**Calculated minimum direct gap and effective hole mass of crystals of four elements**

For 13 crystals of four elements, the table gives the minimum direct gap and effective hole mass. The calculations used PBE as implemented in SIESTA. We took the structures from earlier relaxations with PBEsol.

| crystal | structure | minimum direct gap (eV) | hole mass (mₑ) |
|---|---|---|---|
| Li2TaCo3O8 | R-3m | 0.86 | 2.597 |
| LiHf2SbO6 | I-42m | 1.79 | 1.434 |
| Hf2GeSnO8 | Cmmm | 1.83 | 1.773 |
| HfSnPb2O6 | I4mm | 2.71 | 0.686 |
| Ti3SnPb2O9 | P4/mmm | 1.31 | 0.425 |
| Ba2VAlO6 | Pmm2 | 1.16 | 1.375 |
| CdSnSeS | R3m | 1.34 | 0.481 |
| LaSc2SbO6 | R32 | 1.10 | 1.550 |
| LuYAl2O6 | R32 | 5.41 | 0.904 |
| Ta2ZnCdO7 | Imma | 2.30 | 1.351 |
| Al4GaIn3O12 | R3 | 2.80 | 2.784 |
| LuAlGa2O6 | R3 | 3.32 | 1.988 |
| Al2Ga4As3P3 | Pm | 1.36 | 0.185 |

The minimum direct gap is largest for LuYAl2O6 and smallest for Li2TaCo3O8. Across the table, the effective hole mass does not predict the minimum direct gap in any clear way. Averaged over the 5 crystals that contain aluminium, the minimum direct gap is 2.81 eV. The other crystals average 1.66 eV.